Results for crystals that contain lutetium: density, product of resistivity and mean free path and Drude plasma energy

Below are density, product of resistivity and mean free path and Drude plasma energy for 8 crystals that contain lutetium, as obtained from calculations with PBEsol in the unnamed plane-wave code.

| crystal | structure | density (g/cm³) | resistivity × mean free path (×10⁻¹⁶ Ω m²) | Drude plasma energy (eV) |
|---|---|---|---|---|
| Lu3Sb2S | P-3m1 | 9.208 | 25.9 | 3.568 |
| LuNiC2 | Amm2 | 9.568 | 20.6 | 3.300 |
| LuCdGe | P6_3mc | 9.758 | 17.4 | 4.337 |
| LuRu2Si2 | I4/mmm | 9.057 | 12.6 | 4.729 |
| LuPdGe | P6_3mc | 10.710 | 11.5 | 4.715 |
| LuAu | CsCl type | 14.674 | 11.3 | 5.909 |
| LuZrN2 | R-3m | 9.952 | 11.0 | 6.456 |
| LuAu2 | cubic Laves | 15.931 | 9.2 | 5.477 |

The data show a tendency for product of resistivity and mean free path to decrease as density increases: entries with a higher density mostly have a smaller product of resistivity and mean free path. The tendency does not hold for LuNiC2 compared with LuRu2Si2. With density values of 9.568 g/cm³ and 9.057 g/cm³, their products of resistivity and mean free path are 20.6 ×10⁻¹⁶ Ω m² and 12.6 ×10⁻¹⁶ Ω m², so the product of resistivity and mean free path of LuNiC2 is larger.